Below are 8 crystals of space group P-3m1. For each one, the table gives density and mean nearest-neighbour distance. The values come from PBEsol calculations in VASP 6.6.1.

```
crystal    density (g/cm³)  mean nearest-neighbour distance (Å)
ScAlBN3                3.4                               1.7666
Sc3GaN4                4.3                               2.0973
NaCoO2                 5.0                               2.0316
Zn3P2                  5.3                               2.4529
LuY2N3                 7.9                               2.3938
HgPtSi2               10.0                               2.5364
Au5Pd3Sn8             11.0                               2.7597
Hf4Ti2CN5             11.4                               2.1964
```

The density ranges from 3.4 g/cm³ for ScAlBN3 to 11.4 g/cm³ for Hf4Ti2CN5. As a rule, a larger mean nearest-neighbour distance comes with a higher density. The rule is not strict. Compare Zn3P2 with Hf4Ti2CN5. Zn3P2 has the larger mean nearest-neighbour distance: 2.4529 Å against 2.1964 Å. Its density is lower, though: 5.3 g/cm³ against 11.4 g/cm³.